## Outward shift of the neighbours and maximum shift of a host atom, computed for aluminium vacancies in crystals that contain nitrogen

Listed are 8 aluminium vacancies in crystals that contain nitrogen. For each, outward shift of the neighbours and maximum shift of a host atom were calculated with SevenNet-0, using SevenNet.

| crystal | crystal structure | defect | mean outward shift of neighbours (Å) | max. shift of a host atom (Å) |
|---|---|---|---|---|
| AlN | zinc blende | Al vacancy, cell of 31 atoms | 0.131 | 0.131 |
| Sc3Al2N5 | C2/m | Al vacancy, cell of 29 atoms | 0.183 | 0.236 |
| AlB2N3 | Cmc2_1 | Al vacancy, cell of 47 atoms | 0.094 | 0.244 |
| Al2PN | R3m | Al vacancy (4-fold site), −1.5% biaxial strain in the (0001) plane, cell of 27 atoms | 0.273 | 0.409 |
| Al2InN3 | P6_3mc | Al vacancy (site 1 of 2), cell of 35 atoms | 0.361 | 0.413 |
| YScAl4N6 | Cm | Al vacancy (site 2 of 2), cell of 35 atoms | 0.308 | 0.423 |
| ScAlN2 | R3m | Al vacancy, cell of 27 atoms | 0.396 | 0.426 |
| InAlN2 | P3m1 | Al vacancy (site 1 of 3), cell of 35 atoms | 0.485 | 0.534 |

The largest outward shift of the neighbours in the table is that of the Al vacancy in InAlN2 (0.485 Å), the smallest that of the Al vacancy in AlB2N3 (0.094 Å). Outward shift of the neighbours and maximum shift of a host atom tend to rise together across the table. The Al vacancy in AlN and the Al vacancy in AlB2N3 do not follow this tendency. The outward shift of the neighbours of the Al vacancy in AlN is larger (0.131 Å vs. 0.094 Å), yet its maximum shift of a host atom is smaller than that of the Al vacancy in AlB2N3 (0.131 Å vs. 0.244 Å).